## Calculated density and volume per atom of crystals that contain oxygen

For 7 crystals that contain oxygen, the density and volume per atom listed here were obtained from calculations with PET-OMAD-S+D3(BJ), carried out in UPET 0.3.1. The column of mean atomic mass is derived from the chemical formulae rather than from the calculations.

\begin{tabular}{lrrrr}
\hline
crystal & structure & density (g/cm³) & mean atomic mass (u) & volume per atom (Å³) \\
\hline
AlGaO3 & R3c & 5.35 & 28.94 & 8.98 \\
AlGaO3 & R32 & 5.34 & 28.94 & 9.01 \\
BaTi2PbO6 & Amm2 & 7.30 & 53.63 & 12.20 \\
BaTiO3 & C222\_1 & 6.09 & 46.64 & 12.71 \\
ZrTiPb2O6 & P4mm & 8.26 & 64.95 & 13.05 \\
Ba2SnO4 & I4/mmm & 6.82 & 65.34 & 15.90 \\
SiO2 & Ima2 & 1.89 & 20.03 & 17.59 \\
\hline
\end{tabular}

A tendency is apparent: the mean atomic mass is mostly higher in those crystals where the density is higher. An exception is found in BaTi2PbO6 and Ba2SnO4. The density of BaTi2PbO6 is higher (7.30 g/cm³ against 6.82 g/cm³), but its mean atomic mass, at 53.63 u, is lower than that of Ba2SnO4, at 65.34 u.

The volume per atom of Ba2SnO4 is 15.90 Å³, while that of BaTi2PbO6 is 12.20 Å³. This difference accounts for the lower density of Ba2SnO4, even though its atoms are heavier. A mean density of 7.22 g/cm³ is found for the 3 crystals that contain titanium, and one of 4.85 g/cm³ for all other crystals in the table.